**Effective electron masses of crystals of four elements**

For 9 crystals of four elements the table gives effective electron masses. The numbers were calculated with PBE+rVV10L, run in VASP 6.6.1. Structure relaxation was done first, with PBE, and the values here build on those structures. Mean atomic mass is read off the composition, so it is not a result of the runs.

| crystal | electron mass (mₑ) | mean atomic mass (u) |
|---|---|---|
| YScGa2N4 (R3m) | 0.32 | 41.17 |
| BaSrHf2O6 (Pmm2) | 0.48 | 67.79 |
| NaLuSeS (I4_1md) | 0.37 | 77.25 |
| Sc2AlGaO6 (R3) | 0.59 | 28.26 |
| ScAlGa2O6 (R3) | 0.35 | 30.74 |
| CsTlHBr (P4mm) | 0.38 | 104.55 |
| ScAlGa2N4 (R3m) | 0.37 | 33.43 |
| MgAlInO4 (R3m) | 0.30 | 32.87 |
| ZrZnCu2S4 (I-4) | 0.65 | 51.49 |

The effective electron mass spans from MgAlInO4, at 0.30 mₑ, to ZrZnCu2S4, at 0.65 mₑ. Plot effective electron mass against mean atomic mass for this set and you get a scatter without an obvious trend.